### Comparing crystals that contain oxygen by band gap and effective electron mass

Below are 6 crystals that contain oxygen with their band gap and effective electron mass, as calculated in Quantum ESPRESSO 7.5 with PBEsol. The structures used here come from an earlier relaxation with LDA.

```
crystal           structure  band gap (eV)  electron mass (mₑ)
Mg3ZnO4                P3m1           2.15                0.31
BaZrO3     cubic perovskite           3.20                0.47
LiAlO2                 R-3m           6.72                0.54
AlAgO2                 R-3m           1.03                0.31
Zr3HfO8                C222           4.04                0.61
Ba2HfPbO6            P4/mmm           0.66                0.21
```

Of all crystals in the table, LiAlO2 has the largest band gap (6.72 eV) and Ba2HfPbO6 the smallest band gap (0.66 eV). There is a rough trend that the effective electron mass is larger where the band gap is larger. LiAlO2 and Zr3HfO8 do not follow this. The band gap of LiAlO2 is larger (6.72 eV versus 4.04 eV), but its effective electron mass of 0.54 mₑ is smaller than the 0.61 mₑ of Zr3HfO8.